Table of minimum direct gap and refractive index for crystals of two elements

For each of 9 crystals of two elements, the table gives minimum direct gap and refractive index. The values come from calculations with LDA, carried out in Quantum ESPRESSO 7.5.

| crystal | structure | minimum direct gap (eV) | long-wavelength refractive index |
|---|---|---|---|
| TiO2 | P4_2/mnm | 1.9 | 2.794 |
| CaTe | rock salt | 2.3 | 2.679 |
| SiS2 | I-42d | 2.7 | 2.412 |
| GaN | rock salt | 3.2 | 2.812 |
| MgS | zinc blende | 3.4 | 2.050 |
| ZrO2 | P2_1/c | 3.7 | 2.296 |
| HfO2 | P4_2/mnm | 4.0 | 2.155 |
| SiO2 | P3_121 | 6.1 | 1.594 |
| BN | wurtzite | 8.3 | 2.139 |

- Of all entries, BN has the largest minimum direct gap, 8.3 eV, and TiO2 the smallest minimum direct gap, 1.9 eV.
- Where the refractive index is higher, the minimum direct gap is mostly smaller.
- Against the trend, GaN, although its refractive index (2.812) is higher than that of CaTe (2.679), has a minimum direct gap of 3.2 eV, which is larger than the 2.3 eV of CaTe.
- For HfO2 and BN, the refractive index is 2.155 and 2.139 respectively, nearly the same, whereas the minimum direct gap is 4.0 eV and 8.3 eV.